**Calculated ionisation energy, electron affinity and band gap of films with (001) faces**

For 14 films with (001) faces, the table shows the ionisation energy, electron affinity and band gap. These were obtained from rSCAN calculations in VASP. The geometry of each crystal was relaxed beforehand, using r2SCAN.

```
crystal       crystal structure                     film  ionisation energy (eV)  electron affinity (eV)  band gap (eV)
CaCl2(001)                 Pnnm                    6.2 Å                    6.88                   1.499          5.377
NaH(001)              rock salt                   16.8 Å                    4.48                   0.798          3.687
KHgSe(001)                 C2/m                   21.7 Å                    3.47                   2.471          1.001
CsI(001)                      –  12 Å, Cs at the surface                    5.71                   1.293          4.415
LiScO2(001)            P4_12_12                    9.9 Å                    5.29                   1.402          3.891
SrH2(001)                  Pnma                   10.8 Å                    4.63                   1.185          3.445
InCl(001)                  Cmcm                    9.0 Å                    5.45                   3.304          2.149
SnO2(001)                  Pbcn                   10.5 Å                    7.61                   6.516          1.090
MgHf2O5(001)               Cmcm                    5.2 Å                    5.76                   1.976          3.788
Ag2CO3(001)              P2_1/m                   14.8 Å                    6.55                   5.450          1.105
MgO(001)              rock salt                   10.5 Å                    5.54                   1.268          4.268
Li4HN(001)               I4_1/a                    4.9 Å                    2.69                   1.370          1.315
CdCl2(001)                 Pnnm                    5.8 Å                    7.66                   4.613          3.047
GeO2(001)              P4_12_12                   12.6 Å                    8.40                   5.688          2.709
```

- The table shows a link between the two properties. A larger electron affinity mostly comes with a higher ionisation energy.
- KHgSe(001) does not fit the pattern when set beside CsI(001). Its electron affinity is larger (2.471 eV against 1.293 eV). Its ionisation energy is lower (3.47 eV against 5.71 eV).
- The electron affinity averages 1.118 eV over the 3 crystals that contain hydrogen. Over the rest it averages 3.225 eV.